Table: Young's modulus and effective electron mass for crystals of three elements

This table holds the Young's modulus and effective electron mass for 15 crystals of three elements. None of it is measured: the numbers were computed with PBEsol, using Quantum ESPRESSO 7.5.

<table>
<tr><th>crystal</th><th>Young's modulus (GPa)</th><th>electron mass (mₑ)</th></tr>
<tr><td>CsRbBr2 (P4/mmm)</td><td>16.0</td><td>0.3</td></tr>
<tr><td>CsNa3Cl4 (Pm-3m)</td><td>25.0</td><td>0.4</td></tr>
<tr><td>Na4BrCl3 (Pm-3m)</td><td>35.7</td><td>0.4</td></tr>
<tr><td>CsSrH3 (cubic perovskite)</td><td>37.1</td><td>0.4</td></tr>
<tr><td>Rb3KF4 (Pm-3m)</td><td>39.0</td><td>0.5</td></tr>
<tr><td>K3SF (Pm-3m)</td><td>39.6</td><td>0.3</td></tr>
<tr><td>Na8S3O (Pm-3m)</td><td>45.0</td><td>0.3</td></tr>
<tr><td>Na8SeO3 (Pm-3m)</td><td>51.2</td><td>0.3</td></tr>
<tr><td>GaIn2P3 (Imm2)</td><td>96.2</td><td>0.1</td></tr>
<tr><td>MgZn2O3 (P3m1)</td><td>112.0</td><td>0.2</td></tr>
<tr><td>GaBAs2 (P-4m2)</td><td>163.6</td><td>0.2</td></tr>
<tr><td>Sc2AlN3 (Cmc2_1)</td><td>187.1</td><td>0.5</td></tr>
<tr><td>PbZrO3 (cubic perovskite)</td><td>212.7</td><td>0.3</td></tr>
<tr><td>SiGe5C6 (P31m)</td><td>328.7</td><td>0.4</td></tr>
<tr><td>GeSiC2 (R3m)</td><td>350.0</td><td>0.3</td></tr>
</table>

Of all the entries, GeSiC2 has the highest Young's modulus, at 350.0 GPa, and CsRbBr2 has the lowest, at 16.0 GPa. Plotting the Young's modulus against the effective electron mass for this set gives no clear pattern. Averaged over the 3 crystals that contain caesium, the Young's modulus is 26.0 GPa, compared with 138.4 GPa for the remaining ones.